Using Quantum ESPRESSO 7.5 with r2SCAN, maximum atomic spin moment and band gap were calculated for 6 crystals that contain lithium. The table gives the results. Relaxation of the structures was done separately, with PBE, before the runs listed here. The mean atomic mass is not a calculated result. It follows directly from the formula.

```
crystal,max. spin moment of an atom (μB),band gap (eV),mean atomic mass (u)
Li2CoCl4 (Cmmm),2.617,0.0,30.7
Li2ZrNiO4 (C2/m),1.608,2.4,28.5
LiMnF3 (R-3c),4.312,2.9,23.8
LiMnF3 (Pccn),4.273,3.3,23.8
LiMnF3 (P6_322),4.329,3.4,23.8
LiMnF3 (R-3),4.231,3.6,23.8
```

Broadly, where the maximum atomic spin moment is larger, the mean atomic mass is lower. Compare Li2CoCl4 with Li2ZrNiO4. The maximum atomic spin moment of Li2CoCl4 is 2.617 μB, that of Li2ZrNiO4 1.608 μB, and yet the mean atomic mass of Li2CoCl4 (30.7 u) is higher than that of Li2ZrNiO4 (28.5 u). At 4.329 μB, the maximum atomic spin moment of LiMnF3 (P6_322) is the largest in the set, while Li2ZrNiO4 sits at the bottom with 1.608 μB.